**Films that contain tellurium: band gap and surface energy**

We consider here 6 films that contain tellurium, whose band gap and surface energy were computed with PBE in CP2K 2026.2 and are listed in the table that follows.

```
crystal          crystal structure   film  band gap (eV)  surface energy (J/m²)
BiSbTe3(100)                  Immm  4.6 Å          0.000                   0.16
CrTe(10-10)              NiAs type  3.6 Å          0.000                   0.36
Sn3Te2(010)                 P2_1/m  4.0 Å          0.283                   0.14
GeSnTeSe(11-20)                R3m  6.4 Å          0.540                   0.32
CuAgAs2Te2(100)             Pmn2_1  6.5 Å          0.687                   0.21
CaTiTeO2(11-20)               P3m1  3.7 Å          1.646                   0.29
```

The surface energy is highest for CrTe(10-10), with 0.36 J/m², and lowest for Sn3Te2(010), with 0.14 J/m². No evident connection between the surface energy and the band gap emerges from these values.